**On the shear modulus, transverse speed of sound and longitudinal speed of sound of crystals that contain germanium**

In this table you will find 17 crystals that contain germanium. I computed their shear modulus, transverse speed of sound and longitudinal speed of sound with PET-OMat-S, running UPET.

```
crystal        structure  shear modulus (GPa)  transverse speed of sound (km/s)  longitudinal speed of sound (km/s)
HfCo6Si3Ge3        P-6m2                109.3                              3.59                                6.25
Ru2SiGe           P4/mmm                 96.5                              3.20                                6.13
Ti4Ni4Si3Ge           Pm                 83.7                              3.73                                6.76
MgMn6Ge5Sn         P-6m2                 68.1                              3.07                                5.21
Si7Ge3C2              Cm                 64.9                              4.30                                7.23
Co3Ge2S2            R-3m                 63.9                              3.12                                5.42
Ni2PtRuSi2Ge2         P1                 61.2                              2.61                                5.15
Ni2SiGe           Pmn2_1                 56.3                              2.85                                5.65
Si2Ge5C            P-42m                 53.5                              3.42                                5.77
Pt3SiGe             Cmcm                 53.5                              1.93                                4.17
LiYGe             P6_3mc                 53.0                              3.38                                5.35
Co2Ni2SiGe          P3m1                 44.5                              2.32                                5.58
Pd3Pt2IrGe3           Pm                 42.8                              1.80                                4.14
Si6GeSn5            P31m                 36.9                              2.93                                4.92
Zn2Ge2Sb3P            C2                 28.3                              2.34                                4.12
CuGe2Te2Se          Imm2                 15.6                              1.64                                2.96
Ge3Pb4C             Amm2                 15.6                              1.45                                2.91
```

If I compare two crystals from the table, the one with the higher transverse speed of sound more often than not has the higher longitudinal speed of sound. Not every pair fits. For Si6GeSn5 and Co2Ni2SiGe the transverse speed of sound is 2.93 km/s and 2.32 km/s, the longitudinal speed of sound 4.92 km/s and 5.58 km/s, so Si6GeSn5 has the lower longitudinal speed of sound in spite of its higher transverse speed of sound. Among the 3 crystals that contain platinum, the transverse speed of sound averages 2.11 km/s. Among the others it averages 2.95 km/s.